The outward shift of the neighbours, defect formation energy and maximum shift of a host atom of point defects in crystals that contain nitrogen compared

Here we look at 13 point defects in crystals that contain nitrogen. Their outward shift of the neighbours, defect formation energy and maximum shift of a host atom, given in the table, come from calculations with SevenNet-0+D3(BJ) carried out in SevenNet 0.13.0.

| crystal | crystal structure | defect | mean outward shift of neighbours (Å) | defect formation energy (eV) | max. shift of a host atom (Å) |
|---|---|---|---|---|---|
| Si2GeSn3N8 | Imm2 | Si vacancy, cell of 27 atoms | 0.50 | 7.45 | 0.893 |
| Si3Ge3N8 | Pm | Si vacancy (site 3 of 3), cell of 27 atoms | 0.20 | 11.16 | 0.388 |
| Hf2BrN2Cl | R3m | Hf vacancy (site 2 of 2), cell of 23 atoms | 0.18 | 11.35 | 0.233 |
| Y3Sc4N7 | C2/m | Y vacancy (site 2 of 2), cell of 41 atoms | 0.15 | 6.83 | 0.174 |
| TiBrN | Pmmn | Br vacancy, cell of 23 atoms | 0.11 | 2.37 | 0.185 |
| LiNO3 | R-3c | Li vacancy, cell of 39 atoms | 0.08 | 4.34 | 0.108 |
| ScAl5N6 | R3 | N vacancy (site 1 of 4), cell of 23 atoms | 0.02 | 6.10 | 0.124 |
| Hf3N4 | I-43d | N vacancy, cell of 27 atoms | -0.01 | 2.68 | 0.186 |
| ZnGeN2 | R-3m | Ge-on-Zn antisite, cell of 28 atoms | -0.04 | 2.38 | 0.059 |
| Sr6AlGaN6 | P-6 | N vacancy (next to 1 Ga), cell of 27 atoms | -0.07 | 1.16 | 0.221 |
| Si2GeN4 | P2_1/m | Si-on-Ge antisite, cell of 28 atoms | -0.08 | -2.42 | 0.084 |
| Sc2Al3GaN6 | Cm | N vacancy (next to 1 Al, 1 Ga and 2 Sc), cell of 35 atoms | -0.09 | 4.23 | 0.260 |
| Al2GaIn2N5 | R3m | Al-on-In antisite (site 1 of 2), cell of 30 atoms | -0.20 | -3.37 | 0.233 |

If we order the crystals by outward shift of the neighbours, the defect formation energy mostly increases along the list, so a larger outward shift of the neighbours tends to come with a higher defect formation energy. The Br vacancy in TiBrN and the N vacancy in Sc2Al3GaN6 go against this tendency. The Br vacancy in TiBrN has the larger outward shift of the neighbours (0.11 Å against -0.09 Å), yet its defect formation energy is lower: 2.37 eV against 4.23 eV.

Each defect is neutral, and its energy is calculated for atoms exchanged with the pure elements.